Listed here are 11 point defects in crystals that contain silicon together with their outward shift of the neighbours, defect formation energy and maximum shift of a host atom, each calculated with MACE-MPA-0 in MACE 0.3.16.

| crystal | crystal structure | defect | mean outward shift of neighbours (Å) | defect formation energy (eV) | max. shift of a host atom (Å) |
|---|---|---|---|---|---|
| SiGe | Pmma | Si-on-Ge antisite, cell of 32 atoms | 0.0 | 0.03 | 0.0 |
| Hf2SiSnO8 | Cmm2 | O vacancy (site 2 of 4), cell of 23 atoms | -0.1 | 4.87 | 0.7 |
| Si3Ge10Sn3 | Imm2 | Si-on-Sn antisite (next to 2 Ge and 2 Si), cell of 32 atoms | -0.1 | -0.01 | 0.2 |
| In2SiGeO7 | Cm | O vacancy (site 2 of 5), cell of 32 atoms | -0.2 | 3.59 | 0.6 |
| SiGe2SnO8 | P1 | Si-on-Ge antisite (site 1 of 2), cell of 36 atoms | -0.1 | -3.44 | 0.2 |
| Si2Ge3Sn | P3m1 | Ge-on-Sn antisite, cell of 24 atoms | -0.1 | -0.20 | 0.1 |
| TiIrSi2 | P2_1/m | Ti vacancy, cell of 31 atoms | -0.1 | 1.51 | 0.3 |
| Si | I4_1/amd | Si vacancy, +1% biaxial strain in the (001) plane, cell of 31 atoms | -0.3 | 2.63 | 0.3 |
| Co2Ni2SiGe | Pm | Ni vacancy (next to 5 Co, 3 Ge, 3 Ni and 2 Si), cell of 23 atoms | 0.0 | 1.23 | 0.1 |
| CrCo3Si4 | R3 | Co vacancy, cell of 31 atoms | 0.0 | 1.70 | 0.1 |
| MoSiC2 | P-4m2 | Si-on-C antisite, cell of 32 atoms | 0.4 | 1.75 | 0.5 |

The defect formation energy ranges from -3.44 eV for the Si-on-Ge antisite in SiGe2SnO8 to 4.87 eV for the O vacancy in Hf2SiSnO8. On the whole, the defect formation energy is higher where the maximum shift of a host atom is larger, though the tendency is not strict. Comparing the Si-on-Ge antisite in SiGe2SnO8 with the Si-on-Ge antisite in SiGe gives a counterexample. The maximum shift of a host atom is larger for the Si-on-Ge antisite in SiGe2SnO8 (0.2 Å against 0.0 Å), while the defect formation energy is lower (-3.44 eV against 0.03 eV). For the 6 entries that contain germanium, the defect formation energy averages 0.20 eV. The remaining entries average 2.49 eV. All defects are taken as neutral. Their energies are given for exchange of atoms with the pure elements.